For 15 crystals of space group Pmn2_1 that contain selenium I calculated density, mean nearest-neighbour distance and band gap with PBEsol. The runs were done in VASP 6.6.1, and the results are in the table.

```
crystal       density (g/cm³)  mean nearest-neighbour distance (Å)  band gap (eV)
Pb2SeS                  8.045                               2.9529            0.2
Sb2SeSI2                5.138                               2.7624            1.2
HgCdSe2                 6.822                               2.6446            0.0
Hg2SeS                  7.812                               2.5718            0.0
InAgSe2                 5.734                               2.5627            0.0
TiNbSe4                 6.023                               2.5203            0.0
AlInSe2                 5.216                               2.5037            0.9
Ag3AsSe4                6.126                               2.4525            0.0
GaAgSe2                 5.654                               2.4182            0.0
AlAgSe2                 5.010                               2.3995            0.0
Mg2GaAgSe2S2            3.970                               2.3776            1.8
AlGaSe3                 4.272                               2.3715            0.5
Al2SeS                  2.826                               2.3678            1.7
CdCu2SiSe4              5.504                               2.3662            0.4
AlCuSe2                 4.795                               2.3571            0.0
```

Density ranges from 2.826 g/cm³ for Al2SeS to 8.045 g/cm³ for Pb2SeS. There is a positive tendency between density and mean nearest-neighbour distance. Where the density is higher, the mean nearest-neighbour distance is mostly larger too. The tendency breaks for Ag3AsSe4 and Sb2SeSI2. Although the density of Ag3AsSe4 (6.126 g/cm³) is higher than that of Sb2SeSI2 (5.138 g/cm³), the mean nearest-neighbour distance of Ag3AsSe4 (2.4525 Å) is smaller than that of Sb2SeSI2 (2.7624 Å). For AlAgSe2 5.010 g/cm³, GaAgSe2 5.654 g/cm³, InAgSe2 5.734 g/cm³, where one element moves down its group, each step gives a larger value of density. As a rule, band gaps calculated with PBEsol come out smaller than measured.